Band gap, minimum optical phonon frequency and volume per atom of crystals that contain oxygen

Below are the band gap, minimum optical phonon frequency and volume per atom of 7 crystals that contain oxygen. They were calculated with PBE. The program was VASP. Mean atomic mass comes directly from the formula. The calculations do not produce it.

```
crystal             band gap (eV)  min. optical phonon at Γ (cm⁻¹)  mean atomic mass (u)  volume per atom (Å³)
MgSb2O6 (P4_2/mnm)           1.03                            108.2                 40.42                 11.65
Sr4N2O (I4/mmm)              0.00                           -160.8                 56.36                 22.00
IrSnO4 (Cmmm)                0.00                            114.9                 62.49                 11.91
LiMg6InO8 (P4/mmm)           2.22                            142.0                 24.72                 10.06
MgO (wurtzite)               3.41                            187.1                 20.15                 12.14
MgO (P6_3/mmc)               3.28                            287.5                 20.15                 11.33
SiGe3O8 (Cmmm)               1.88                            168.9                 31.16                  9.30
```

Crystals with a higher mean atomic mass mostly have a smaller band gap. The 4 crystals that contain magnesium have a mean band gap of 2.48 eV. The remaining crystals have a mean of 0.63 eV. By convention, the table reports an imaginary phonon frequency as a negative value. When such a value appears, the structure is not stable in this form.